I calculated the density of states near the Fermi level and volume per atom for 7 crystals of three elements with PBE, using SIESTA, and put the results in the table below. The mean atomic mass doesn't come out of the calculations at all. It is fixed by the formula. Volumes from PBE are typically slightly too large, so the densities are slightly underestimated.

| crystal | structure | mean atomic mass (u) | DOS within 0.2 eV of the Fermi level (states/eV per atom) | volume per atom (Å³) |
|---|---|---|---|---|
| SrCoO3 | cubic perovskite | 39 | 0.680 | 11.34 |
| TiNbN2 | P4/mmm | 42 | 0.487 | 10.31 |
| LaRhSi3 | I4mm | 65 | 0.365 | 18.28 |
| Zn6GaBi | R-3m | 84 | 0.325 | 18.26 |
| ZrHf4C5 | R-3m | 87 | 0.142 | 12.72 |
| Ag2BiSb | P-6m2 | 137 | 0.433 | 25.39 |
| Ga2Pt3Sb2 | C2/m | 138 | 0.375 | 20.65 |

At the top end for volume per atom is Ag2BiSb with 25.39 Å³. At the bottom is TiNbN2 with 10.31 Å³. Crystals with a higher mean atomic mass mostly have a larger volume per atom as well, though not in every case. One exception is ZrHf4C5 compared with LaRhSi3: the mean atomic mass of ZrHf4C5 is higher (87 u against 65 u), but its volume per atom is smaller, at 12.72 Å³ against 18.28 Å³.